Computed mean nearest-neighbour distance, Fermi velocity and density of states near the Fermi level of crystals that contain nickel

Each of the 13 crystals that contain nickel in the table has been treated with PBE in GPAW, and the mean nearest-neighbour distance, Fermi velocity and density of states near the Fermi level given there are the results of these calculations.

```json
[
  {"crystal": "NiO (zinc blende)", "mean nearest-neighbour distance (Å)": 1.94, "mean Fermi velocity (×10⁵ m/s)": 2.3, "DOS within 0.2 eV of the Fermi level (states/eV per atom)": 0.87},
  {"crystal": "NiPdSiGe (Pmm2)", "mean nearest-neighbour distance (Å)": 2.39, "mean Fermi velocity (×10⁵ m/s)": 6.1, "DOS within 0.2 eV of the Fermi level (states/eV per atom)": 0.31},
  {"crystal": "VNiAs (half-Heusler)", "mean nearest-neighbour distance (Å)": 2.44, "mean Fermi velocity (×10⁵ m/s)": 1.4, "DOS within 0.2 eV of the Fermi level (states/eV per atom)": 0.94},
  {"crystal": "Ni2RuSi (Heusler)", "mean nearest-neighbour distance (Å)": 2.49, "mean Fermi velocity (×10⁵ m/s)": 1.7, "DOS within 0.2 eV of the Fermi level (states/eV per atom)": 1.18},
  {"crystal": "NiAs2 (fluorite)", "mean nearest-neighbour distance (Å)": 2.54, "mean Fermi velocity (×10⁵ m/s)": 5.4, "DOS within 0.2 eV of the Fermi level (states/eV per atom)": 0.32},
  {"crystal": "TiNiCu (I4mm)", "mean nearest-neighbour distance (Å)": 2.55, "mean Fermi velocity (×10⁵ m/s)": 3.5, "DOS within 0.2 eV of the Fermi level (states/eV per atom)": 0.49},
  {"crystal": "TiCdNiCu (P4mm)", "mean nearest-neighbour distance (Å)": 2.61, "mean Fermi velocity (×10⁵ m/s)": 4.1, "DOS within 0.2 eV of the Fermi level (states/eV per atom)": 0.48},
  {"crystal": "InCo2Ni (I4/mmm)", "mean nearest-neighbour distance (Å)": 2.62, "mean Fermi velocity (×10⁵ m/s)": 2.2, "DOS within 0.2 eV of the Fermi level (states/eV per atom)": 1.32},
  {"crystal": "NiAgRu2 (P4mm)", "mean nearest-neighbour distance (Å)": 2.62, "mean Fermi velocity (×10⁵ m/s)": 3.2, "DOS within 0.2 eV of the Fermi level (states/eV per atom)": 1.15},
  {"crystal": "InNiCu2 (F-43m)", "mean nearest-neighbour distance (Å)": 2.62, "mean Fermi velocity (×10⁵ m/s)": 8.1, "DOS within 0.2 eV of the Fermi level (states/eV per atom)": 0.43},
  {"crystal": "HfNi2W (Pmmm)", "mean nearest-neighbour distance (Å)": 2.65, "mean Fermi velocity (×10⁵ m/s)": 3.5, "DOS within 0.2 eV of the Fermi level (states/eV per atom)": 1.04},
  {"crystal": "NiCu2Hg (P4/mmm)", "mean nearest-neighbour distance (Å)": 2.68, "mean Fermi velocity (×10⁵ m/s)": 5.1, "DOS within 0.2 eV of the Fermi level (states/eV per atom)": 0.33},
  {"crystal": "MnNiRhPb (F-43m)", "mean nearest-neighbour distance (Å)": 2.73, "mean Fermi velocity (×10⁵ m/s)": 3.9, "DOS within 0.2 eV of the Fermi level (states/eV per atom)": 0.81}
]
```

A higher Fermi velocity generally goes along with a lower density of states near the Fermi level in this table. The tendency is not without exceptions. Thus InCo2Ni has a higher Fermi velocity than VNiAs (2.2 ×10⁵ m/s against 1.4 ×10⁵ m/s), yet its density of states near the Fermi level is higher: 1.32 states/eV per atom compared with 0.94 states/eV per atom. A mean density of states near the Fermi level of 0.43 states/eV per atom holds for the 4 crystals that contain copper, and one of 0.88 states/eV per atom for all other entries. No crystal in the table exceeds InCo2Ni in density of states near the Fermi level (1.32 states/eV per atom), and none falls below NiPdSiGe (0.31 states/eV per atom).